Crystals of space group P-43m and their estimated Vickers hardness, Poisson's ratio and longitudinal speed of sound

The table lists 9 crystals of space group P-43m together with their estimated Vickers hardness, Poisson's ratio and longitudinal speed of sound, as calculated with PET-MAD-S 1.6 in UPET.

<table>
<tr><th>crystal</th><th>estimated Vickers hardness (GPa)</th><th>Poisson's ratio</th><th>longitudinal speed of sound (km/s)</th></tr>
<tr><td>Si4GeC3</td><td>20</td><td>0.19</td><td>9.62</td></tr>
<tr><td>Al3GaP4</td><td>7</td><td>0.25</td><td>7.18</td></tr>
<tr><td>Si7Sn</td><td>7</td><td>0.25</td><td>6.86</td></tr>
<tr><td>Ge5C3</td><td>14</td><td>0.20</td><td>6.65</td></tr>
<tr><td>GaIn3N4</td><td>10</td><td>0.31</td><td>5.91</td></tr>
<tr><td>Ga4SbP3</td><td>7</td><td>0.24</td><td>5.25</td></tr>
<tr><td>Ga4As3N</td><td>7</td><td>0.27</td><td>5.07</td></tr>
<tr><td>InB3Sb4</td><td>7</td><td>0.26</td><td>4.80</td></tr>
<tr><td>GaIn3Sb4</td><td>3</td><td>0.29</td><td>3.60</td></tr>
</table>

Where the longitudinal speed of sound is higher, the estimated Vickers hardness is usually higher too. The trend does not hold for Al3GaP4 compared with GaIn3N4. With 7.18 km/s against 5.91 km/s, Al3GaP4 has the higher longitudinal speed of sound, but its estimated Vickers hardness of 7 GPa is lower than that of GaIn3N4, which is 10 GPa.